This entry collects the formation energy and mean nearest-neighbour distance of 12 crystals that contain tantalum. The values are results of PET-OMAD-S calculations performed with UPET 0.3.1. It should be understood that the mean atomic mass follows from the formula and is not a calculated result.

```
crystal           formation energy (eV/atom)  mean nearest-neighbour distance (Å)  mean atomic mass (u)
TaSiGe (P3_212)                        -0.43                                 2.61                    94
TaWN2 (Imm2)                           -0.87                                 2.19                    98
Ta2VSi3C6 (P3m1)                        0.03                                 1.95                    47
TaBe12 (I4/mmm)                        -0.14                                 2.16                    22
Zr2TaGe2C (P3m1)                        0.13                                 2.35                    87
TaNb2WC4 (R3m)                         -0.44                                 2.19                    75
Ta3As5 (P4/mmm)                        -0.06                                 2.75                   115
TaNbMo2 (P2/m)                         -0.08                                 2.75                   116
TaPdGe (P4/nmm)                        -0.29                                 2.58                   120
LiTaSe3 (R-3c)                         -0.71                                 2.51                    85
Ta2NbP3 (Amm2)                         -1.05                                 2.52                    91
Ta2SiGe3 (C2)                          -0.36                                 2.61                   101
```

The mean atomic mass generally increases with the mean nearest-neighbour distance. Where the mean nearest-neighbour distance is larger, the mean atomic mass is for the most part higher too. Compare LiTaSe3 and TaWN2: the mean nearest-neighbour distance is larger for LiTaSe3 (2.51 Å against 2.19 Å), whereas the mean atomic mass of LiTaSe3 is lower (85 u against 98 u). This does not follow the tendency. TaWN2 and TaBe12 have nearly the same mean nearest-neighbour distance (2.19 Å and 2.16 Å) but clearly different values of mean atomic mass (98 u and 22 u).